I run MGGAC calculations in VASP for 14 crystals that contain oxygen, and the table shows the resulting band gaps. These values use structures that I first relax with r2SCAN. The mean atomic mass is taken from the formula, not from the calculations.

| crystal | band gap (eV) | mean atomic mass (u) |
|---|---|---|
| HfSiO4 (I4_1/amd) | 6.15 | 45 |
| HfZn2SiO6 (R3) | 4.43 | 43 |
| Ba2LaTaO6 (C2/m) | 4.29 | 69 |
| CaIn2O4 (spinel) | 2.93 | 48 |
| ZrHfPb2O6 (P4/mmm) | 2.91 | 78 |
| KNbO3 (R3m) | 2.89 | 36 |
| SnO2 (rutile) | 2.25 | 50 |
| HfTiPb2O6 (P4/mmm) | 1.96 | 74 |
| BaCu2O2 (I4_1/amd) | 1.53 | 59 |
| GaMoO4 (Cmmm) | 0.00 | 38 |
| ZrO (P-62m) | 0.00 | 54 |
| BaRuO3 (P6_3/mmc) | 0.00 | 57 |
| TiVO4 (I4_1md) | 0.00 | 27 |
| Ti6NO2 (P-31m) | 0.00 | 37 |

ZrHfPb2O6 and KNbO3 have nearly the same band gap, 2.91 eV and 2.89 eV, but their mean atomic mass differs clearly: 78 u against 36 u. The band gap tells you little about the mean atomic mass here. The two show no clear link in this table. Averaged over the crystals that contain hafnium, 4 in all, the band gap is 3.86 eV. For the rest it is 1.39 eV.